Calculated density, mean nearest-neighbour distance and effective hole mass of crystals of three elements

Calculations with LDA, run in VASP, supply the density, mean nearest-neighbour distance and effective hole mass of the 17 crystals of three elements in the table. We derive the mean atomic mass from the formula rather than from the calculations.

```
crystal	density (g/cm³)	mean atomic mass (u)	mean nearest-neighbour distance (Å)	hole mass (mₑ)
NaCdCl3 (cubic perovskite)	3.1	48.4	2.7414	0.51
LiCdCl3 (cubic perovskite)	2.9	45.1	2.7367	0.50
Sn5Se2S8 (P-3m1)	5.0	67.2	2.5876	0.55
Mg6TeSe5 (R3)	3.5	55.7	2.5630	0.56
Sb3AsSe3 (R3m)	5.8	96.7	2.4723	0.70
CsCaH3 (cubic perovskite)	3.3	35.2	2.4214	0.68
Ga2AsP (R3m)	4.9	61.3	2.3653	0.15
Al3GaS6 (R3)	3.4	34.3	2.3559	0.64
Zn4CdS5 (I-4m2)	4.5	53.4	2.3201	0.34
MgCdO2 (P4/nmm)	6.3	42.2	2.0971	0.70
HfTiC2 (P6_3mc)	7.8	62.6	2.0168	0.54
ScGaN2 (Cm)	4.9	35.7	1.9671	0.52
ZrSiC2 (R3m)	4.6	35.8	1.9610	0.75
HfTi3O8 (P2/m)	5.9	37.5	1.9531	2.11
Hf3SnO8 (P3m1)	3.7	65.2	1.9174	1.66
TeSeO6 (R-3)	6.1	37.8	1.8159	2.08
Ge2SiN4 (P2_1/m)	4.7	32.8	1.7680	1.45
```

Of all entries, HfTi3O8 shows the largest effective hole mass (2.11 mₑ), while Ga2AsP shows the smallest (0.15 mₑ). The table shows a tendency for the effective hole mass to decrease as the mean nearest-neighbour distance increases. Sb3AsSe3 and ScGaN2 run against this trend: Sb3AsSe3 has the larger mean nearest-neighbour distance (2.4723 Å against 1.9671 Å), yet its effective hole mass is larger, 0.70 mₑ against 0.52 mₑ. Of the crystals in the table, 4 contain oxygen. Their mean effective hole mass is 1.64 mₑ, against 0.61 mₑ for the remainder. The mean nearest-neighbour distance hardly separates ScGaN2 from HfTi3O8, at 1.9671 Å and 1.9531 Å, while the effective hole mass does, at 0.52 mₑ and 2.11 mₑ.